## Calculated volume per atom, formation energy and maximum atomic spin moment for crystals that contain germanium

This table holds calculated volume per atom, formation energy and maximum atomic spin moment for 14 crystals that contain germanium. The calculations used PBE and were run in VASP. Mean atomic masses are taken from the formulas and are not calculated results.

```
crystal      structure  volume per atom (Å³)  mean atomic mass (u)  formation energy (eV/atom)  max. spin moment of an atom (μB)
Ca2Ni3Ge2         Pmma                  18.1                    57                      −0.507                              0.00
Li8Ni2Ge3         R-3c                  14.1                    30                      −0.310                              0.00
Mn2Al8Ge        P2_1/c                  16.0                    36                      −0.127                              0.00
Ba2LiV2Ge         Fddd                  28.5                    76                       0.283                              0.00
YCoGe             Pnma                  17.5                    73                      −0.668                              0.00
TiCo6Si3Ge3       P3m1                  12.4                    54                      −0.410                              0.17
Cs3CoGe4          Pmmn                  36.4                    94                      −0.060                              0.88
V6Ni16Si6Ge      Fm-3m                  11.7                    51                      −0.429                              0.98
V4Fe4Ge7        I4/mmm                  13.6                    62                      −0.171                              1.39
Zr2Mn3Ge          Ama2                  15.1                    70                      −0.357                              1.50
Sc4Fe4Ge7       I4/mmm                  15.6                    61                      −0.562                              1.56
Lu3Fe4Ge4         Immm                  16.6                    94                      −0.494                              1.95
Zr3Mn2Ge6         Pmmn                  17.1                    74                      −0.448                              2.11
CdFe4GeO8        F-43m                  11.6                    38                      −1.167                              3.82
```

The mean atomic mass and the volume per atom tend to move together in this set: crystals with a higher mean atomic mass usually have a larger volume per atom. The tendency does not hold for V4Fe4Ge7 and Mn2Al8Ge. With 62 u against 36 u, V4Fe4Ge7 has the higher mean atomic mass, but its volume per atom, 13.6 Å³, is smaller than that of Mn2Al8Ge, 16.0 Å³. The largest volume per atom in the table belongs to Cs3CoGe4 (36.4 Å³), the smallest to CdFe4GeO8 (11.6 Å³).